Each row is one of 13 crystals that contain niobium, and the columns give its transverse speed of sound, shear modulus and mean nearest-neighbour distance as calculated with PET-OMAD-S using UPET.

```
crystal,transverse speed of sound (km/s),shear modulus (GPa),mean nearest-neighbour distance (Å)
TaNbBi2 (Imm2),1.837,43.2,2.84
TaNb2VC4 (I-4m2),4.042,150.2,2.17
TaNbBiAs (Imm2),2.324,63.4,2.67
NbSi (Cmcm),3.519,82.1,2.50
NbPt2 (Immm),2.475,105.4,2.78
NbGe2 (Cmcm),2.493,50.5,2.63
TaNb3V2C6 (C2/m),4.286,156.2,2.13
Zr2NbC2N (P-3m1),4.573,153.6,2.27
NbW (Fd-3m),2.193,67.0,2.78
ZrNbCN (P4/mmm),4.442,149.7,2.24
HfNbC2 (P4/nmm),3.909,161.6,2.23
TaNbWC3 (I4mm),3.360,143.5,2.18
Ta5Nb (P2/m),1.300,26.4,2.82
```

In most cases a crystal with a higher shear modulus than another also has a higher transverse speed of sound. One pair that goes against it is HfNbC2 (shear modulus 161.6 GPa, transverse speed of sound 3.909 km/s) and ZrNbCN (shear modulus 149.7 GPa, transverse speed of sound 4.442 km/s). HfNbC2 has the higher shear modulus, yet its transverse speed of sound is lower. Among these crystals, Ta5Nb has the lowest transverse speed of sound (1.300 km/s) and Zr2NbC2N the highest (4.573 km/s).